### Overview of formation energy, band gap and density in crystals of space group C2

This table lists the formation energy, band gap and density of 16 crystals of space group C2, as calculated with PBEsol in VASP. The column for mean atomic mass is derived from the formula alone. Typically, PBEsol underestimates band gaps relative to measurement.

```
crystal        formation energy (eV/atom)  band gap (eV)  density (g/cm³)  mean atomic mass (u)
Tl2Fe2Ni2Te3S                     -0.1577            0.0              8.2                 105.3
In2Au2Se3O3                       -0.5154            0.2              8.2                  90.8
Ge4SnPb5C2                         0.7435            0.0              7.7                 122.4
CaZrTa2O8                         -3.1648            3.5              7.4                  51.8
YSc2In3N6                         -0.8982            1.6              6.8                  50.6
Al2Ga3InSb6                        0.0237            0.0              6.5                  92.4
In5Sb2AsN2                         0.0554            0.0              6.4                  92.1
GaSbTe2Se                         -0.1153            0.0              6.1                 105.1
YSc2Ga3N6                         -1.0163            1.4              6.0                  39.3
K2Hg3Pb2S8                        -0.3802            0.8              5.3                  90.1
CuAg5As2S8                        -0.1036            0.2              5.0                  63.1
K2TaNbO6                          -2.6042            3.8              4.7                  44.8
LiV2BiO7                          -2.1867            2.4              4.7                  39.1
Ba4Si7Ge                          -0.4025            0.0              4.5                  68.2
SiGeSn2O8                         -1.8237            2.6              4.1                  38.8
Si3SeO8                           -2.2499            3.9              2.8                  24.3
```

Band gap averages 2.7 eV among the 6 crystals that contain oxygen and 0.4 eV among the others. In most cases, the crystals whose band gap is larger have a lower formation energy. One exception is CuAg5As2S8: its band gap is larger than that of Ba4Si7Ge (0.2 eV against 0.0 eV), yet its formation energy is higher (-0.1036 eV/atom against -0.4025 eV/atom).